For this exercise I calculated the Poisson's ratio and maximum zone-centre phonon frequency without LO shift of 13 crystals that contain arsenic with rev-vdW-DF2, running VASP, and collected the results in the table below. The formula alone fixes the mean atomic mass, so this column does not depend on the calculations.

\begin{tabular}{lrrrr}
\hline
crystal & structure & Poisson's ratio & mean atomic mass (u) & max. phonon at Γ, no LO shift (cm⁻¹) \\
\hline
Sn2AsBr & Pmn2\_1 & 0.2312 & 98 & 205.2 \\
As2Te2Se & R-3m & 0.2356 & 97 & 213.7 \\
As4Se3 & R-3m & 0.2427 & 77 & 261.4 \\
AsP5 & Cm & 0.1912 & 38 & 453.4 \\
As2O3 & Fd-3m & 0.1932 & 40 & 739.8 \\
BAs & P-6m2 & 0.2353 & 43 & 823.5 \\
AlBAsN & R3m & 0.2155 & 32 & 842.7 \\
GaBAsN & P-6m2 & 0.2516 & 42 & 907.8 \\
B3AsN2 & Cm & 0.2508 & 23 & 1166.1 \\
B3AsN2 & R32 & 0.2372 & 23 & 1249.8 \\
AlBAsN & Amm2 & 0.3480 & 32 & 1307.3 \\
GaBAsN & Amm2 & 0.3298 & 42 & 1341.2 \\
InBAsN & Amm2 & 0.3659 & 54 & 1372.5 \\
\hline
\end{tabular}

The highest Poisson's ratio in the table belongs to InBAsN (0.3659), the lowest to AsP5 (0.1912). Crystals with a higher maximum zone-centre phonon frequency without LO shift mostly have a higher Poisson's ratio as well. Among the exceptions I count AlBAsN (R3m) and As4Se3. Here the crystal with the higher maximum zone-centre phonon frequency without LO shift, AlBAsN (R3m) (842.7 cm⁻¹ against 261.4 cm⁻¹), has the lower Poisson's ratio (0.2155 against 0.2427).